**Calculated mean nearest-neighbour distance and maximum zone-centre phonon frequency without LO shift of crystals of four elements**

Values of mean nearest-neighbour distance and maximum zone-centre phonon frequency without LO shift are given for 8 crystals of four elements. All were calculated with LDA in CP2K.

| crystal | mean nearest-neighbour distance (Å) | max. phonon at Γ, no LO shift (cm⁻¹) |
|---|---|---|
| Bi2AsSeCl (I-4m2) | 2.9670 | 221 |
| TiMoSeS3 (P3m1) | 2.4082 | 451 |
| ScAl2GaN4 (P3m1) | 1.9122 | 786 |
| CsCdI2Br (Pmmm) | 3.0542 | 170 |
| Ga2InSbAs2 (Imm2) | 2.4990 | 264 |
| AlGaCu2Te4 (I-4) | 2.5598 | 308 |
| AlB3P2N2 (P-6m2) | 1.7470 | 1170 |
| SnAs2Te2Se2 (R3m) | 2.7764 | 203 |

A higher maximum zone-centre phonon frequency without LO shift mostly goes with a smaller mean nearest-neighbour distance in this set. An exception is Bi2AsSeCl: its maximum zone-centre phonon frequency without LO shift is higher than that of SnAs2Te2Se2 (221 cm⁻¹ against 203 cm⁻¹), but its mean nearest-neighbour distance is larger (2.9670 Å against 2.7764 Å). AlB3P2N2 has the smallest mean nearest-neighbour distance in the table, at 1.7470 Å. The largest mean nearest-neighbour distance, 3.0542 Å, is found for CsCdI2Br.